Calculated values: volume per atom, density and band gap of crystals that contain hydrogen

The table lists volume per atom, density and band gap for 17 crystals that contain hydrogen. All values were calculated with HSE06+D3 in VASP.

```json
[
  {"crystal": "SiH9C3Cl (P2_1/m)", "volume per atom (Å³)": 11.2, "density (g/cm³)": 1.2, "band gap (eV)": 7.2},
  {"crystal": "PbH9C3Cl (P2_1/m)", "volume per atom (Å³)": 12.0, "density (g/cm³)": 2.8, "band gap (eV)": 5.1},
  {"crystal": "H4SeCN2 (Pnma)", "volume per atom (Å³)": 12.2, "density (g/cm³)": 2.1, "band gap (eV)": 4.2},
  {"crystal": "H4C5 (P2_1/c)", "volume per atom (Å³)": 9.5, "density (g/cm³)": 1.2, "band gap (eV)": 4.0},
  {"crystal": "H3C4S (P2_1/c)", "volume per atom (Å³)": 12.0, "density (g/cm³)": 1.4, "band gap (eV)": 3.5},
  {"crystal": "HgH4C3I2N (P-1)", "volume per atom (Å³)": 18.8, "density (g/cm³)": 4.1, "band gap (eV)": 3.5},
  {"crystal": "H2C8SNF3 (P-1)", "volume per atom (Å³)": 12.2, "density (g/cm³)": 1.8, "band gap (eV)": 3.1},
  {"crystal": "HgH14C14N2Cl2O (P-1)", "volume per atom (Å³)": 11.2, "density (g/cm³)": 2.2, "band gap (eV)": 2.9},
  {"crystal": "CdH14C14N2Cl2O (P-1)", "volume per atom (Å³)": 11.2, "density (g/cm³)": 1.8, "band gap (eV)": 2.9},
  {"crystal": "ZnH14C14N2Cl2O (P-1)", "volume per atom (Å³)": 10.8, "density (g/cm³)": 1.6, "band gap (eV)": 2.8},
  {"crystal": "TeH6C8 (P2_1)", "volume per atom (Å³)": 12.1, "density (g/cm³)": 2.1, "band gap (eV)": 2.8},
  {"crystal": "PdH12C12N2Cl4 (P-1)", "volume per atom (Å³)": 11.8, "density (g/cm³)": 2.0, "band gap (eV)": 2.5},
  {"crystal": "HC4BrN (P-1)", "volume per atom (Å³)": 14.2, "density (g/cm³)": 2.4, "band gap (eV)": 2.3},
  {"crystal": "H2C7S6 (P-1)", "volume per atom (Å³)": 16.2, "density (g/cm³)": 1.9, "band gap (eV)": 2.1},
  {"crystal": "PH2SeC8F3 (P-1)", "volume per atom (Å³)": 13.2, "density (g/cm³)": 2.2, "band gap (eV)": 2.1},
  {"crystal": "HC4IN (P-1)", "volume per atom (Å³)": 15.9, "density (g/cm³)": 2.8, "band gap (eV)": 2.0},
  {"crystal": "Te6H2C7 (P-1)", "volume per atom (Å³)": 21.8, "density (g/cm³)": 4.3, "band gap (eV)": 1.1}
]
```

The volume per atom and the density tend to go together. A larger volume per atom usually comes with a higher density. H2C7S6 and PbH9C3Cl go against this. The volume per atom of H2C7S6 is larger, 16.2 Å³ against 12.0 Å³. Yet its density is lower, 1.9 g/cm³ against 2.8 g/cm³. The density in g/cm³ equals 1.6605 times the mean atomic mass in u, divided by the volume per atom in Å³. The volume per atom is largest for Te6H2C7 (21.8 Å³) and smallest for H4C5 (9.5 Å³).